**Crystals of space group P3m1 that contain sulfur: calculated band gaps**

The band gaps of 15 crystals of space group P3m1 that contain sulfur were determined by SCAN calculations in GPAW 26.7.0 and are presented below. All calculations were performed on structures previously relaxed at the PBE level. The mean atomic mass is fixed by the chemical formula and therefore does not depend on the calculations.

| crystal | band gap (eV) | mean atomic mass (u) |
|---|---|---|
| Zn3CdSe2S2 | 1.6 | 66.33 |
| NaLiS2 | 1.5 | 23.51 |
| CuInS2 | 0.0 | 60.62 |
| NaCu4S3O | 0.0 | 43.26 |
| Zn3HgSeS3 | 1.1 | 71.49 |
| CaZn2HgS4 | 1.3 | 62.46 |
| NaCu4S2O2 | 0.0 | 41.48 |
| Mg4TeSeS2 | 1.9 | 45.99 |
| BeCd3Se2S2 | 1.4 | 71.04 |
| CdHg3Se2S2 | 0.0 | 117.03 |
| MgZn2HgS4 | 1.3 | 60.49 |
| MgZn3Se2S2 | 2.1 | 55.31 |
| Mg2TeS | 2.0 | 52.07 |
| Na2Li2SeS3 | 1.2 | 29.38 |
| Zn2CdHgS4 | 1.0 | 71.50 |

For the crystals listed, the mean atomic mass shows no evident dependence on the band gap. The mean band gap is 0.0 eV for the 3 crystals that contain copper and 1.4 eV for all others. The present calculations do not address whether each of these crystals can be prepared, and certain of them are purely hypothetical.